Calculated band gap and density for 11 crystals of space group I-4m2 (PBE, the unnamed code).

\begin{tabular}{lrr}
\hline
crystal & band gap (eV) & density (g/cm³) \\
\hline
MgH4 & 0.05 & 0.915 \\
KSi3 & 0.00 & 2.298 \\
Mg2CdS3 & 2.38 & 2.961 \\
KGe3 & 0.00 & 4.005 \\
BaTe & 1.90 & 4.391 \\
Ga3AsP2 & 1.05 & 4.401 \\
Zn2Cd3S5 & 1.28 & 4.432 \\
Al2Ga3Sb5 & 0.24 & 4.816 \\
Zn2Cd3Se5 & 0.64 & 5.282 \\
Zn2Cd3O5 & 0.00 & 6.110 \\
HgTe & 0.00 & 9.409 \\
\hline
\end{tabular}

The band gap shows no steady trend as one element is swapped for the next down its group (Zn2Cd3O5 0.00 eV, Zn2Cd3S5 1.28 eV, Zn2Cd3Se5 0.64 eV). Between the band gap and the density there is no clear connection in this set.

PBE tends to give band gaps below the measured values.